Crystals of space group Fd-3m, calculated net spin moment per atom and mean nearest-neighbour distance

The following net spin moment per atom and mean nearest-neighbour distance values were obtained from VASP 6.6.1 calculations with PBE. The set comprised 7 crystals of space group Fd-3m.

```
crystal   net moment per atom (μB)  mean nearest-neighbour distance (Å)
CoRh                         1.125                                2.626
Fe                           2.331                                2.471
Co                           1.730                                2.432
KFe2S6                       0.442                                2.374
Gd2Sn2O7                     1.273                                2.142
Ir3O4                        0.000                                2.091
LiNiO2                       0.250                                2.012
```

- In most cases, the crystals with the larger mean nearest-neighbour distance also showed the larger net spin moment per atom.
- The trend did not hold for CoRh compared with Co. Although CoRh had the larger mean nearest-neighbour distance (2.626 Å versus 2.432 Å), its net spin moment per atom (1.125 μB) was smaller than that of Co (1.730 μB).
- The largest net spin moment per atom in the table belonged to Fe, at 2.331 μB, and the smallest to Ir3O4, at 0.000 μB.